Density of states near the Fermi level and Fermi velocity of crystals that contain tellurium

Let us work through a set of 11 crystals that contain tellurium. Their density of states near the Fermi level and Fermi velocity were calculated with Elk at the PBE level and are listed below. Before these calculations, the crystal structures had been relaxed with PBEsol. One column is different: the mean atomic mass is simply taken from the formula of each crystal.

| crystal | structure | DOS within 0.2 eV of the Fermi level (states/eV per atom) | mean atomic mass (u) | mean Fermi velocity (×10⁵ m/s) |
|---|---|---|---|---|
| PtTe2 | CdI2 type | 0.406 | 150 | 5.8 |
| HgPbTeS | P4/mmm | 0.350 | 142 | 6.6 |
| RhTe2 | CdI2 type | 0.530 | 119 | 6.5 |
| PdTe | NiAs type | 0.489 | 117 | 6.0 |
| CuSbTe2 | R-3m | 0.342 | 110 | 8.7 |
| MgHgTeSe | P4/mmm | 0.264 | 108 | 7.5 |
| CoTe | NiAs type | 0.784 | 93 | 3.7 |
| NiTe | NiAs type | 0.554 | 93 | 5.2 |
| FeTe | NiAs type | 1.219 | 92 | 2.7 |
| ScTe | NiAs type | 0.762 | 86 | 3.5 |
| GaCuTeO | P3m1 | 0.490 | 69 | 4.4 |

Here the two properties run against each other: where the Fermi velocity is higher, the density of states near the Fermi level is usually lower. A departure from this is found for RhTe2 and PtTe2. Although the Fermi velocity of RhTe2 is higher (6.5 ×10⁵ m/s versus 5.8 ×10⁵ m/s), its density of states near the Fermi level is higher (0.530 states/eV per atom versus 0.406 states/eV per atom). If we sort by density of states near the Fermi level, FeTe comes out on top with 1.219 states/eV per atom and MgHgTeSe ends up last with 0.264 states/eV per atom.